This table covers 14 crystals of space group P4/nbm. The lattice parameter a and formation energy shown for each were computed with MACE-MPA-0, and the runs were done in MACE.

| crystal | a (Å) | formation energy (eV/atom) |
|---|---|---|
| AuBi4 | 6.91 | 0.03 |
| PtBi4 | 6.75 | -0.14 |
| NiPdB | 5.23 | -0.15 |
| LaAl6 | 5.97 | -0.20 |
| LaIn6 | 6.67 | -0.22 |
| PtSn4 | 6.53 | -0.28 |
| LaGa6 | 6.08 | -0.38 |
| SnCO4 | 5.23 | -1.11 |
| SrCaRu2O6 | 5.54 | -1.91 |
| LaAl2BiO6 | 5.40 | -2.82 |
| YNbO4 | 5.44 | -3.25 |
| ZrTiO4 | 5.15 | -3.31 |
| HfTiO4 | 5.09 | -3.41 |
| BaSrHf2O6 | 5.87 | -3.53 |

Of all the crystals listed, AuBi4 has the largest lattice parameter a (6.91 Å) and HfTiO4 the smallest (5.09 Å). As a rule, the lattice parameter a is larger where the formation energy is higher, with some exceptions. One exception is NiPdB, with a formation energy of -0.15 eV/atom and a lattice parameter a of 5.23 Å, compared with BaSrHf2O6, with a formation energy of -3.53 eV/atom and a lattice parameter a of 5.87 Å. Its formation energy is higher, but its lattice parameter a is smaller. Along LaAl6 5.97 Å, LaGa6 6.08 Å, LaIn6 6.67 Å, where one element moves down its group and the rest stays the same, the lattice parameter a goes up at every step. If we split the table, the 7 crystals that contain oxygen come to a mean lattice parameter a of 5.39 Å, compared with 6.31 Å for the remaining ones.

These calculations do not settle whether each crystal can be made. A few of them have so far been described only on paper.